**Calculated minimum direct gap, formation energy, effective hole mass and effective electron mass of crystals of three elements**

The following table gives calculated values for 9 crystals of three elements. The minimum direct gap, formation energy, effective hole mass and effective electron mass were computed with PBE, and all runs were performed with VASP 6.6.1.

| crystal | structure | minimum direct gap (eV) | formation energy (eV/atom) | hole mass (mₑ) | electron mass (mₑ) |
|---|---|---|---|---|---|
| Al2InSb3 | P3m1 | 0.438 | −0.138 | 0.1 | 0.04 |
| GeSnC2 | P3m1 | 1.309 | 0.643 | 0.3 | 0.14 |
| Al3InN4 | Pm | 2.001 | −0.968 | 0.7 | 0.24 |
| Mg3PN | Pnma | 1.610 | −0.757 | 0.3 | 0.28 |
| BiClO | P4/nmm | 3.031 | −1.273 | 1.1 | 0.39 |
| BiSbS3 | C2 | 1.609 | −0.228 | 1.1 | 0.53 |
| PbTiO3 | Amm2 | 2.612 | −2.323 | 0.5 | 0.97 |
| GaAuO3 | C2/c | 1.593 | −0.837 | 1.2 | 0.98 |
| Au2BrCl | I4_1md | 1.991 | −0.222 | 0.7 | 1.04 |

- Crystals with a higher formation energy tend to have a smaller minimum direct gap, although the relation is not strict.
- This does not hold for Au2BrCl and GaAuO3. The formation energy is −0.222 eV/atom for Au2BrCl and −0.837 eV/atom for GaAuO3, while the minimum direct gap is 1.991 eV and 1.593 eV, so the minimum direct gap of Au2BrCl is larger.
- Averaged over the 3 crystals that contain oxygen, the formation energy is −1.478 eV/atom. For the remaining crystals the mean is −0.278 eV/atom.
- At the upper end of the range, GeSnC2 reaches a formation energy of 0.643 eV/atom. At the lower end stands PbTiO3, with −2.323 eV/atom.